Table of minimum direct gap, electron affinity and ionisation energy for films with (11-20) faces

The table lists the minimum direct gap, electron affinity and ionisation energy of 10 films with (11-20) faces, calculated with LDA in VASP. Before these calculations, the structures had been relaxed using PBE.

| crystal | crystal structure | film | minimum direct gap (eV) | electron affinity (eV) | ionisation energy (eV) |
|---|---|---|---|---|---|
| HfSiC2(11-20) | R3m | 9.9 Å | 0.855 | 3.30 | 4.020 |
| Si(11-20) | R-3 | 11.8 Å, H-capped | 0.763 | 4.09 | 4.678 |
| SiGe(11-20) | P-3m1 | 9.9 Å, H-capped | 1.187 | 3.71 | 4.715 |
| AlBAs2(11-20) | R3m | 16.7 Å | 0.660 | 4.65 | 4.871 |
| AlIn2As3(11-20) | P3m1 | 6.4 Å | 0.709 | 4.83 | 5.312 |
| Mg2AsI(11-20) | R3m | 4.4 Å | 2.034 | 3.65 | 5.434 |
| Cd3SeS2(11-20) | P3m1 | 8.5 Å | 1.400 | 4.72 | 6.117 |
| GaAlN2(11-20) | P3m1 | 6.3 Å | 2.108 | 4.04 | 6.148 |
| BeSe(11-20) | wurtzite | 3.7 Å | 3.706 | 3.04 | 6.680 |
| ScAlO3(11-20) | R3c | 7.6 Å | 3.620 | 3.33 | 6.955 |

Of all entries, the highest ionisation energy belongs to ScAlO3(11-20) (6.955 eV) and the lowest ionisation energy to HfSiC2(11-20) (4.020 eV). Crystals with a higher ionisation energy generally have a larger minimum direct gap as well. Take AlBAs2(11-20) and HfSiC2(11-20). The ionisation energy of AlBAs2(11-20) is higher, 4.871 eV against 4.020 eV, but its minimum direct gap, 0.660 eV, is smaller than that of HfSiC2(11-20), 0.855 eV. Averaged over the 3 crystals that contain silicon, the ionisation energy is 4.471 eV, compared with 5.931 eV for the remaining entries.